Below are the electron affinity and mean nearest-neighbour distance of 12 films that contain zinc. All values come from calculations with r2SCAN in VASP.

| crystal | crystal structure | film | electron affinity (eV) | mean nearest-neighbour distance (Å) |
|---|---|---|---|---|
| ZnS(10-10) | P6_3mc | 10.9 Å | 3.9 | 2.246 |
| ZnCd4Te4Se(11-20) | R3m | 8.9 Å | 3.8 | 2.686 |
| CdZnS2(11-20) | P3m1 | 7.9 Å | 3.8 | 2.339 |
| ZnSnO3(0001) | R-3 | 4.7 Å | 3.8 | 1.930 |
| ZnCdSeS(010) | Pmc2_1 | 7.0 Å | 3.8 | 2.403 |
| Zn3Se2S(100) | Cmc2_1 | 17.6 Å | 3.6 | 2.362 |
| Zn2TeS(11-20) | R3m | 6.1 Å | 3.5 | 2.362 |
| ZnCd2SeS2(100) | I-4m2 | 4.1 Å | 3.5 | 2.384 |
| CaZn2Sb2(10-11) | P-3m1 | 10.2 Å | 3.4 | 2.739 |
| ZnTe(110) | zinc blende | 17.5 Å | 3.3 | 2.619 |
| CaZnF4(001) | I4_1/a | 8.2 Å | 2.8 | 1.978 |
| Ca2ZnN2(100) | I4/mmm | 3.6 Å | 1.3 | 1.979 |

Comparing the mean nearest-neighbour distance with the electron affinity, no clear pattern appears in these data.